Mean nearest-neighbour distance and elastic constant C44 for a set of crystals that contain germanium

This table lists the mean nearest-neighbour distance and elastic constant C44 of 11 crystals that contain germanium, which I calculated with PET-MAD-S 1.6+D3(BJ) in UPET. The column with the mean atomic mass comes from the formulas, not from the calculations.

| crystal | structure | mean atomic mass (u) | mean nearest-neighbour distance (Å) | C44 (GPa) |
|---|---|---|---|---|
| Ru4Si3Ge | R3 | 70 | 2.386 | 68.00 |
| GePbC2 | P-4m2 | 76 | 2.079 | 108.36 |
| ZnGeBr6 | R3 | 77 | 2.515 | 5.01 |
| ZnGeS3 | R3c | 47 | 2.326 | 2.33 |
| Mg2Ge | antifluorite | 40 | 2.739 | 46.75 |
| Ru4Ge3C | R3 | 79 | 2.173 | 59.86 |
| Si4GePbN8 | F-43m | 36 | 1.890 | 226.21 |
| GeC | zinc blende | 42 | 1.972 | 197.77 |
| MgGeN2 | P3m1 | 31 | 1.867 | 66.13 |
| HfSi4GeN8 | F-43m | 34 | 1.883 | 199.60 |
| TiSi4GeN8 | F-43m | 25 | 1.875 | 229.63 |

Crystals with a higher elastic constant C44 mostly have a smaller mean nearest-neighbour distance. Compare Si4GePbN8 with MgGeN2. With 226.21 GPa against 66.13 GPa, Si4GePbN8 has a higher elastic constant C44, yet its mean nearest-neighbour distance of 1.890 Å is larger than the 1.867 Å of MgGeN2. Of the crystals in the table, 4 contain silicon. Their mean elastic constant C44 is 180.86 GPa, while the others average 69.46 GPa.